For 18 crystals of space group Pm, density, shear modulus, mean nearest-neighbour distance and formation energy were calculated with PET-OMat-S in UPET 0.3.1. The table sums up what came out.

```
crystal        density (g/cm³)  shear modulus (GPa)  mean nearest-neighbour distance (Å)  formation energy (eV/atom)
InCuAg4Sn2               8.782                12.75                               2.8200                      0.0243
MnCoNi2B4                7.135               125.93                               1.9584                     -0.3338
Y3Sc4AlN8                4.862               114.32                               2.2238                     -1.7050
Si5Ge4Pb3C4              6.305                29.07                               2.1521                      0.4703
Nb3Ru3Si2GeSn            7.920                54.78                               2.4858                     -0.2581
Al5NiCuRu3               7.048                96.25                               2.5411                     -0.6382
Al4Pt3Ir                11.868                45.83                               2.5414                     -0.8770
Ir4SiGe3                13.437                73.35                               2.4756                     -0.4060
In2Ni3Ag3                9.557                28.03                               2.6948                      0.0472
Al3Ga3Co2Pt2             8.745                61.56                               2.4774                     -0.5679
Ni5Pd2PtSi8              7.225                58.55                               2.3380                     -0.4865
ZrHf2NiSi4               7.886                53.13                               2.4962                     -0.5810
Ti3CoSi3Ge               5.147                61.19                               2.4631                     -0.5098
ZrHfTiPdSi4              6.861                47.39                               2.5304                     -0.6298
Cs4SnPb3I12              4.815                 4.37                               3.3533                     -1.1556
Ta2PtWSiGe3             12.655                28.08                               2.5525                     -0.0174
Fe2NiOsB4                9.778               110.87                               1.9812                     -0.2328
In8Sb5As3                5.374                20.81                               2.7533                     -0.1457
```

MnCoNi2B4 comes out on top for shear modulus with 125.93 GPa, while Cs4SnPb3I12 sits at the bottom with 4.37 GPa. In most cases a larger mean nearest-neighbour distance goes along with a lower shear modulus.

Al5NiCuRu3 goes against this: its mean nearest-neighbour distance is larger than that of Si5Ge4Pb3C4 (2.5411 Å against 2.1521 Å), yet its shear modulus is higher (96.25 GPa against 29.07 GPa). Close mean nearest-neighbour distance values do not guarantee close shear modulus values. Al5NiCuRu3 and ZrHfTiPdSi4 sit at 2.5411 Å and 2.5304 Å for mean nearest-neighbour distance, but at 96.25 GPa and 47.39 GPa for shear modulus.